In the following table, 9 sheets that contain tellurium are compared by their ionisation energy, band gap and electron affinity. These values come from calculations with r2SCAN in GPAW 26.7.0. For the relaxation of the crystal structures, rev-vdW-DF2 was used, a different method from the one behind these values.

| crystal | form | ionisation energy (eV) | band gap (eV) | electron affinity (eV) |
|---|---|---|---|---|
| WMoTe2Se2 | 2 layers | 5.02 | 1.13 | 3.886 |
| MoTe2 | turned 180°, Te over a hollow | 5.02 | 1.14 | 3.873 |
| WMoTe4 | single layer | 4.91 | 1.20 | 3.705 |
| WTe2 | 3 layers | 4.74 | 1.04 | 3.698 |
| SnSb2Te4 | parallel, Te over Sb | 4.73 | 0.55 | 4.174 |
| Pb2TeSe | single layer | 4.50 | 1.14 | 3.362 |
| Ge2TeSe | single layer | 4.35 | 0.65 | 3.706 |
| SnTe | 2 layers | 4.31 | 0.31 | 4.000 |
| WTeSe | 4 layers | 3.59 | 0.39 | 3.196 |

Looking at the band gap, the two ends of the range are WMoTe4 with 1.20 eV and SnTe with 0.31 eV. The ionisation energy and the band gap seem to follow each other: in most cases, a crystal with a higher ionisation energy also has a larger band gap. WTe2 and Pb2TeSe go against this tendency. WTe2 has the higher ionisation energy of the two (4.74 eV against 4.50 eV), but its band gap (1.04 eV) is smaller than that of Pb2TeSe (1.14 eV). WTe2 and SnSb2Te4 are almost equal in ionisation energy, at 4.74 eV and 4.73 eV, yet they differ clearly in band gap, which is 1.04 eV for WTe2 and 0.55 eV for SnSb2Te4.